## Calculated mean nearest-neighbour distance and minimum direct gap across crystals that contain hafnium

We computed mean nearest-neighbour distance and minimum direct gap with HSE06 in VASP for 12 crystals that contain hafnium, and the table gives the results. The mean atomic mass simply comes from the formula and is not an output of the calculations.

| crystal | structure | mean atomic mass (u) | mean nearest-neighbour distance (Å) | minimum direct gap (eV) |
|---|---|---|---|---|
| MgHfN2 | R-3m | 57.7 | 2.2093 | 3.5 |
| Ca2HfSe4 | I4/mmm | 82.1 | 2.6384 | 1.0 |
| Ca2HfTiO6 | P4/mmm | 40.3 | 2.1024 | 3.7 |
| HfCdO3 | R-3 | 67.8 | 2.0787 | 4.7 |
| HfSi5N8 | I-4 | 30.8 | 1.7510 | 4.8 |
| HfZnN2 | R-3m | 68.0 | 2.2067 | 3.8 |
| Ba2ZrHfO6 | Fm-3m | 64.0 | 2.2545 | 4.9 |
| Li2HfF6 | P-31m | 34.0 | 2.0059 | 10.1 |
| BaHfN2 | P4/nmm | 86.0 | 2.2237 | 2.3 |
| HfSiSe4 | I4_1/amd | 87.1 | 2.3433 | 1.8 |
| HfTiO4 | I-4m2 | 48.4 | 1.9744 | 4.1 |
| ZrHfTi2O8 | Cmmm | 41.1 | 1.9816 | 3.9 |

The minimum direct gap runs from 1.0 eV for Ca2HfSe4 up to 10.1 eV for Li2HfF6. The mean atomic mass and the minimum direct gap tend to move in opposite directions: where the mean atomic mass is higher, the minimum direct gap is mostly smaller. The tendency does not hold for HfCdO3 and Ca2HfTiO6. The mean atomic mass is 67.8 u for HfCdO3 and 40.3 u for Ca2HfTiO6, while the minimum direct gap is 4.7 eV and 3.7 eV respectively, so the minimum direct gap of HfCdO3 is larger. Calculations of this kind don't tell us whether all of these crystals can be made. Some of them exist only on paper.